Crystals of space group Fd-3m: Young's modulus, linear thermal expansion coefficient at 300 K and Grüneisen parameter

Entries: 9 crystals of space group Fd-3m. For each, Young's modulus, linear thermal expansion coefficient at 300 K and Grüneisen parameter as calculated with PET-OMAD-S (UPET 0.3.1).

| crystal | Young's modulus (GPa) | linear thermal expansion at 300 K (×10⁻⁶/K) | Grüneisen parameter at 300 K |
|---|---|---|---|
| SnS2 | 71.2 | 1 | 0.1 |
| VW | 176.9 | 6 | 1.5 |
| ZrS2 | 68.6 | 8 | 0.6 |
| LiCd | 45.8 | 27 | 1.6 |
| NbW | 182.3 | 6 | 1.6 |
| LiGa | 65.4 | 31 | 1.6 |
| LiZn | 69.5 | 27 | 1.5 |
| Nb | 71.5 | 7 | 1.6 |
| LiAl | 78.7 | 22 | 1.4 |

In most rows a higher Young's modulus goes with a smaller linear thermal expansion coefficient at 300 K. Exception: LiAl has the higher Young's modulus (78.7 GPa vs 71.2 GPa for SnS2), but its linear thermal expansion coefficient at 300 K is larger (22 ×10⁻⁶/K vs 1 ×10⁻⁶/K).